Silicon vacancies, maximum gap near the Fermi level and defect formation energy

For 10 silicon vacancies, maximum gap near the Fermi level and defect formation energy were calculated with PBE in ABINIT, and the table gives the results.

| crystal | crystal structure | defect | max. gap near the Fermi level (eV) | defect formation energy (eV) |
|---|---|---|---|---|
| ZnSiH6 | Imma | Si vacancy, cell of 31 atoms | 1.456 | -0.199 |
| PtSiS | P2_13 | Si vacancy, cell of 23 atoms | 0.613 | 3.762 |
| SiC | P6_3mc | Si vacancy (site 2 of 3), cell of 47 atoms | 0.540 | 6.829 |
| Si5SnC6 | P31m | Si vacancy (site 1 of 2), cell of 35 atoms | 1.464 | 7.753 |
| Si3N4 | P31c | Si vacancy (site 1 of 2), cell of 27 atoms | 2.789 | 9.759 |
| Si2GeN4 | Pm | Si vacancy (site 1 of 4), cell of 27 atoms | 2.564 | 11.101 |
| Si3Ge2O10 | Imm2 | Si vacancy (site 1 of 2), cell of 29 atoms | 3.048 | 12.031 |
| Zn2SiO4 | I-42d | Si vacancy, cell of 27 atoms | 1.858 | 14.176 |
| ZrHfSi2O8 | I-4m2 | Si vacancy (site 1 of 2), cell of 35 atoms | 3.690 | 14.726 |
| SiO2 | P3_121 | Si vacancy, cell of 26 atoms | 4.142 | 16.034 |

The maximum gap near the Fermi level is largest for the Si vacancy in SiO2 and smallest for the Si vacancy in SiC. As a rule, though not in every case, the crystals with a larger maximum gap near the Fermi level also have a higher defect formation energy. The tendency fails for the Si vacancy in ZnSiH6 and the Si vacancy in SiC: maximum gap near the Fermi level 1.456 eV against 0.540 eV, defect formation energy -0.199 eV against 6.829 eV. The crystal with the larger maximum gap near the Fermi level, the Si vacancy in ZnSiH6, has the lower defect formation energy. The Si vacancy in ZnSiH6 and the Si vacancy in Si5SnC6 have nearly the same maximum gap near the Fermi level, 1.456 eV and 1.464 eV, but clearly different defect formation energies, -0.199 eV and 7.753 eV.